The following table contains calculated values of densities of states near the Fermi level for 20 crystals of space group P-6m2. The calculations were carried out in CP2K 2026.2 with PBE. A different method, PBEsol, had been used to relax the crystal structures before these calculations were made. The mean atomic mass in the table is not a result of the calculations. It follows directly from the formula.

```
crystal    DOS within 0.2 eV of the Fermi level (states/eV per atom)  mean atomic mass (u)
K2NbCuO4                                                       0.185                  37.3
Nb2WCN2                                                        0.265                  68.3
TaMo2CN2                                                       0.306                  68.8
VMnC2                                                          0.347                  32.5
WMo3N4                                                         0.354                  66.0
Sc2AlBi3                                                       0.362                 124.0
CdGeAs4C2                                                      0.373                  63.6
Al7Ni                                                          0.394                  30.9
Mo2AsP                                                         0.419                  74.4
CdGeAs4N2                                                      0.437                  64.1
Pd4SiGe                                                        0.486                  87.7
In2Ni3Sn                                                       0.513                  87.4
WMo2N3                                                         0.535                  69.6
Ca3TaAs2C                                                      0.552                  66.1
AlNi4As3                                                       0.554                  60.8
Al3Co                                                          0.577                  35.0
Zr3Hf2Ga                                                       0.855                 116.7
PtRu5                                                          0.899                 116.7
Ti2Te2O                                                        1.028                  73.4
Ti2VCo2Ge                                                      1.419                  56.2
```

The mean atomic mass does not follow the density of states near the Fermi level in any clear way for the crystals listed here. For Ti2VCo2Ge, the density of states near the Fermi level is highest in the table, at 1.419 states/eV per atom. For K2NbCuO4, it is lowest, at 0.185 states/eV per atom.